The maximum zone-centre phonon frequency without LO shift, formation energy and bulk modulus of crystals of four elements

Here we look at 7 crystals of four elements. For each one, the table gives the maximum zone-centre phonon frequency without LO shift, formation energy and bulk modulus as calculated with PBEsol using VASP.

```
crystal      structure  max. phonon at Γ, no LO shift (cm⁻¹)  formation energy (eV/atom)  bulk modulus (GPa)
MgZnCd4S6         P3m1                                373.79                       -0.77                62.6
GaTlAsP            R3m                                331.39                       -0.05                60.8
Zr2HfCN2        I4/mmm                                568.56                       -1.69               264.3
LiIn3As2Se2      P-4m2                                352.98                       -0.51                42.0
MgZnHF3           Cmcm                               1674.27                       -2.18                87.6
AlGa3In2Sb6       P3m1                                314.72                       -0.07                48.2
Ga4InSb4P           Cm                                330.87                       -0.12                53.5
```

As a general pattern, the maximum zone-centre phonon frequency without LO shift tends to be lower where the formation energy is higher. Some crystals may not follow it. Exceptions do occur, such as GaTlAsP compared with AlGa3In2Sb6. With -0.05 eV/atom against -0.07 eV/atom, GaTlAsP has the higher formation energy, but its maximum zone-centre phonon frequency without LO shift (331.39 cm⁻¹) is higher than that of AlGa3In2Sb6 (314.72 cm⁻¹).

A quick scan shows that the formation energy ranges from -2.18 eV/atom for MgZnHF3 up to -0.05 eV/atom for GaTlAsP. Splitting the table into two groups helps. Those that contain gallium, 3 crystals in all, average -0.08 eV/atom in formation energy, compared with -1.29 eV/atom for the rest.